**Change in volume per atom, gap between filled and empty levels and distance to the site's neighbours computed for point defects in crystals that contain hafnium**

The table below lists the change in volume per atom, gap between filled and empty levels and distance to the site's neighbours of 8 point defects in crystals that contain hafnium, all calculated with r2SCAN in the unnamed code.

| crystal | crystal structure | defect | change in volume (%) | gap between filled and empty levels (eV) | mean distance to neighbours (Å) |
|---|---|---|---|---|---|
| Hf3N4 | I-43d | La-doped, cell of 28 atoms | 4.48 | 0.000 | 2.4914 |
| Sr2Hf3O8 | C2/m | S-doped, cell of 26 atoms | 2.86 | 4.282 | 2.5130 |
| Zr2HfTiO8 | I-4 | Bi-doped, cell of 48 atoms | 1.48 | 0.438 | 2.1658 |
| HfGeSe | P4/nmm | Br-doped, cell of 48 atoms | 0.40 | 0.000 | 2.9072 |
| HfSiC2 | P3m1 | Al-doped, cell of 72 atoms | 0.38 | 0.000 | 2.0926 |
| La4Zr3HfO14 | R-3m | H-doped, cell of 44 atoms | -0.33 | 0.885 | 2.1648 |
| ZrHfTi2O8 | Cmm2 | 25% V | -0.78 | 0.669 | 1.9574 |
| HfO2 | P4_2/nmc | 12.5% Co | -1.92 | 1.000 | 1.8459 |

As a rule, though not in every case, the crystals with a larger distance to the site's neighbours are also those with a larger change in volume per atom. Br-doped HfGeSe and La-doped Hf3N4 run against this tendency. Although the distance to the site's neighbours of Br-doped HfGeSe is larger, 2.9072 Å as against 2.4914 Å, its change in volume per atom (0.40 %) is smaller than that of La-doped Hf3N4 (4.48 %).

The 5 crystals that contain oxygen have a mean distance to the site's neighbours of 2.1294 Å, compared with 2.4971 Å for the others. Of all the crystals listed, Br-doped HfGeSe has the largest distance to the site's neighbours (2.9072 Å) and HfO2 with 12.5% Co the smallest (1.8459 Å).